## Lattice parameter a, density, bulk modulus and elastic constant C44 computed for a set of crystals with the rock-salt structure

Computed values of the lattice parameter a, density, bulk modulus and elastic constant C44 are given for 8 crystals with the rock-salt structure. We used SevenNet-l3i5 within SevenNet.

```
crystal  a (Å)  density (g/cm³)  bulk modulus (GPa)  C44 (GPa)
GdAs      5.89              7.5                70.1         25
MnS       5.12              4.3                49.9         34
YS        5.54              4.7                95.6         14
TmN       4.81             10.9               172.3        123
InSb      6.14              6.8                49.0          8
TiN       4.25              5.4               290.2        126
ZnS       5.12              4.8                88.2         46
GdP       5.73              6.7                86.4         34
```

- Among these crystals, the density is highest for TmN (10.9 g/cm³). It is lowest for MnS (4.3 g/cm³).
- In this set, the lattice parameter a does not follow the density in any clear way.
- The mean density is 4.6 g/cm³ over the 3 crystals that contain sulfur. It is 7.5 g/cm³ over the remaining crystals.